For 17 films that contain strontium, the surface energy and mean nearest-neighbour distance were calculated with MACE-MPA-0 in MACE and are given in the table.

| crystal | crystal structure | film | surface energy (J/m²) | mean nearest-neighbour distance (Å) |
|---|---|---|---|---|
| Sr2SnO4(110) | Cmce | 10.4 Å | 1.1 | 2.16 |
| SrHfO3(100) | I4/mcm | 5.8 Å | 1.0 | 2.10 |
| Sr2ZrHfO6(001) | P2_1/c | 5.9 Å | 1.0 | 2.09 |
| SrZrO3(100) | Pnma | 5.9 Å | 0.9 | 2.10 |
| SrCaTi2O6(100) | I-42m | 8.1 Å | 0.9 | 2.01 |
| SrAs2O6(11-20) | P-31m | 7.4 Å | 0.9 | 1.88 |
| SrAl4(100) | I4/mmm | 4.5 Å | 0.9 | 2.79 |
| BaSrCa2Sb2O(100) | I4mm | 7.2 Å | 0.8 | 2.77 |
| SrCeO3(11-20) | P3m1 | 7.7 Å | 0.8 | 2.21 |
| Sr2Au2AsP(11-20) | P-6m2 | 11.0 Å | 0.8 | 2.73 |
| SrMg2As2(11-20) | P-3m1 | 17.6 Å | 0.7 | 2.76 |
| SrAuSi3(100) | I4mm | 6.6 Å | 0.7 | 2.63 |
| SrNi2As2(101) | I4/mmm | 7.7 Å | 0.6 | 2.47 |
| Sr2N(11-20) | R-3m | 9.5 Å | 0.6 | 2.43 |
| Sr3Hg2(100) | P4/mbm | 9.1 Å | 0.4 | 3.32 |
| SrAl2InSb(11-20) | P3m1 | 9.0 Å | 0.4 | 2.89 |
| SrClF(100) | P4/nmm | 8.3 Å | 0.4 | 2.60 |

- The largest mean nearest-neighbour distance in the table is found for Sr3Hg2(100) (3.32 Å), the smallest for SrAs2O6(11-20) (1.88 Å).
- Where the surface energy is higher, the mean nearest-neighbour distance is usually smaller.
- SrAl4(100) does not follow this tendency. Compared with Sr2N(11-20), it has the higher surface energy (0.9 J/m² against 0.6 J/m²), but the larger mean nearest-neighbour distance (2.79 Å against 2.43 Å).